## Volume per atom and density across crystals of space group R3 that contain oxygen

We ran PET-OMat-S calculations in UPET on 17 crystals of space group R3 that contain oxygen, and what you see in the table are the resulting volume per atom and density. The mean atomic mass is set by the formula alone, and the calculations don't enter into it.

```
crystal     mean atomic mass (u)  volume per atom (Å³)  density (g/cm³)
Lu2YScO6                      58                14.240              6.8
YIn3O6                        53                13.662              6.4
ScTiBi2O6                     61                13.281              7.6
LaSc2RuO6                     43                12.908              5.5
Fe3SO6                        30                12.575              3.9
NaLiTaNbO6                    40                11.854              5.6
TiTaMn2O6                     43                11.787              6.1
TiCo2SnO6                     38                11.180              5.7
YGa3O6                        39                11.121              5.9
ZnCdSiGeO6                    37                10.691              5.8
Mg2NbAlO6                     26                10.569              4.2
MgTi2NiO6                     27                10.464              4.4
Mg2HfSiO6                     35                10.264              5.7
Li7BiO6                       25                10.180              4.1
AlGa3O6                       33                 9.743              5.7
Li7SbO6                       19                 9.508              3.3
Al2CoNiO6                     27                 9.058              4.9
```

For volume per atom, the two ends are Lu2YScO6 at 14.240 Å³ and Al2CoNiO6 at 9.058 Å³. A crystal with a larger volume per atom here usually also has a higher mean atomic mass, though it isn't a strict rule. Not every crystal fits, though. Fe3SO6 has a volume per atom of 12.575 Å³ against 11.121 Å³ for YGa3O6, but its mean atomic mass, at 30 u, is lower than the 39 u of YGa3O6. There is another exception in Mg2NbAlO6 and AlGa3O6. Of the two, Mg2NbAlO6 has the larger volume per atom, 10.569 Å³ against 9.743 Å³, yet its mean atomic mass is lower than that of AlGa3O6: 26 u compared with 33 u.